Worked example: mean nearest-neighbour distance and density of crystals that contain oxygen

The table below lists the mean nearest-neighbour distance and density of 19 crystals that contain oxygen, all calculated with SevenNet-0 in SevenNet.

| crystal | structure | mean nearest-neighbour distance (Å) | density (g/cm³) |
|---|---|---|---|
| Ti4Pb2O9F2 | C2/m | 2.0062 | 5.961 |
| Dy2O3 | P-3m1 | 2.2854 | 8.982 |
| VInO4 | P-42_1m | 1.9052 | 5.356 |
| MgZn3O4 | Amm2 | 1.9721 | 4.566 |
| BaSrZrO4 | Cmcm | 2.2337 | 5.381 |
| ZnCd5O6 | P-3m1 | 2.3407 | 7.663 |
| Ge2N2O | Cc | 1.8142 | 4.575 |
| AgPbOF | P4/nmm | 2.5143 | 8.933 |
| Ba3ZrTi2O9 | P-3m1 | 2.1877 | 5.944 |
| MgZn2O3 | P-3m1 | 2.1451 | 5.617 |
| Hf2TiNbO8 | P-42m | 1.9840 | 7.968 |
| MgZn3O4 | P3m1 | 1.9990 | 4.776 |
| TiSnO4 | C2 | 1.8769 | 2.632 |
| HfNbO4 | P-42_1m | 2.0651 | 7.373 |
| Li2CO3 | C2/c | 1.5048 | 1.982 |
| AlGaO3 | R3c | 1.9007 | 5.139 |
| ZrGeO4 | Pmma | 1.9575 | 4.871 |
| GaCd2AuO4 | Aem2 | 2.0244 | 7.297 |
| MgCd2O3 | Imm2 | 2.0775 | 5.358 |

In most cases, a crystal whose density is higher also has a larger mean nearest-neighbour distance. Not every pair follows this. The mean nearest-neighbour distance of Hf2TiNbO8 (1.9840 Å) is smaller than that of BaSrZrO4 (2.2337 Å), even though Hf2TiNbO8 has a higher density, 7.968 g/cm³ against 5.381 g/cm³. The mean nearest-neighbour distance ranges from 1.5048 Å for Li2CO3 up to 2.5143 Å for AgPbOF.